### Table of defect formation energy, maximum shift of a host atom and outward shift of the neighbours for point defects in crystals that contain yttrium

The following defect formation energy, maximum shift of a host atom and outward shift of the neighbours of 11 point defects in crystals that contain yttrium were calculated with VASP at the PBEsol level.

```json
[
  {"crystal": "YScInN3", "crystal structure": "I4mm", "defect": "Sc vacancy, cell of 29 atoms", "defect formation energy (eV)": 8.92, "max. shift of a host atom (Å)": 0.369, "mean outward shift of neighbours (Å)": 0.2},
  {"crystal": "YSc2In2N5", "crystal structure": "Cm", "defect": "Sc vacancy (site 2 of 2), cell of 29 atoms", "defect formation energy (eV)": 9.28, "max. shift of a host atom (Å)": 0.228, "mean outward shift of neighbours (Å)": 0.2},
  {"crystal": "Y3AlGaN5", "crystal structure": "Cm", "defect": "Y vacancy (site 3 of 3), cell of 29 atoms", "defect formation energy (eV)": 7.88, "max. shift of a host atom (Å)": 0.266, "mean outward shift of neighbours (Å)": 0.2},
  {"crystal": "NaLiY2O4", "crystal structure": "P2_1", "defect": "Na-on-Y antisite (site 2 of 2), cell of 32 atoms", "defect formation energy (eV)": 8.99, "max. shift of a host atom (Å)": 0.432, "mean outward shift of neighbours (Å)": 0.1},
  {"crystal": "YTaO4", "crystal structure": "I-4m2", "defect": "O vacancy (next to 2 Ta), cell of 29 atoms", "defect formation energy (eV)": 6.34, "max. shift of a host atom (Å)": 0.110, "mean outward shift of neighbours (Å)": 0.1},
  {"crystal": "Y2Sc2InN5", "crystal structure": "C2/m", "defect": "Y-on-Sc antisite, cell of 30 atoms", "defect formation energy (eV)": 0.42, "max. shift of a host atom (Å)": 0.080, "mean outward shift of neighbours (Å)": 0.1},
  {"crystal": "YRh2", "crystal structure": "cubic Laves", "defect": "Y-on-Rh antisite, cell of 24 atoms", "defect formation energy (eV)": 0.65, "max. shift of a host atom (Å)": 0.127, "mean outward shift of neighbours (Å)": 0.0},
  {"crystal": "YScTa2O8", "crystal structure": "P2", "defect": "O vacancy (next to 2 Ta and 1 Y), cell of 23 atoms", "defect formation energy (eV)": 6.02, "max. shift of a host atom (Å)": 0.116, "mean outward shift of neighbours (Å)": 0.0},
  {"crystal": "Y2Pd2Pb", "crystal structure": "P4/mbm", "defect": "Pd-on-Pb antisite, cell of 30 atoms", "defect formation energy (eV)": 0.33, "max. shift of a host atom (Å)": 0.096, "mean outward shift of neighbours (Å)": -0.1},
  {"crystal": "Y2ScInN4", "crystal structure": "R3m", "defect": "Sc-on-Y antisite (site 2 of 2), cell of 32 atoms", "defect formation energy (eV)": -0.16, "max. shift of a host atom (Å)": 0.068, "mean outward shift of neighbours (Å)": -0.1},
  {"crystal": "YNbNi2Sn2", "crystal structure": "R3m", "defect": "Nb vacancy, cell of 23 atoms", "defect formation energy (eV)": 3.29, "max. shift of a host atom (Å)": 1.836, "mean outward shift of neighbours (Å)": -0.4}
]
```

The maximum shifts of a host atom span 0.068 Å (the Sc-on-Y antisite in Y2ScInN4) to 1.836 Å (the Nb vacancy in YNbNi2Sn2). Where the maximum shift of a host atom is larger, the defect formation energy is mostly higher too. Compare the Nb vacancy in YNbNi2Sn2 with the Sc vacancy in YSc2In2N5: the maximum shift of a host atom is 1.836 Å against 0.228 Å, while the defect formation energy is 3.29 eV against 9.28 eV, so the defect formation energy of the Nb vacancy in YNbNi2Sn2 is lower despite its larger maximum shift of a host atom. The comparison of the Y-on-Rh antisite in YRh2 with the O vacancy in YTaO4 gives one more exception. Although the Y-on-Rh antisite in YRh2 has the larger maximum shift of a host atom of the two, 0.127 Å against 0.110 Å, its defect formation energy of 0.65 eV is lower than the 6.34 eV found for the O vacancy in YTaO4. Defect energies are given for neutral defects, with atoms exchanged with the pure elements.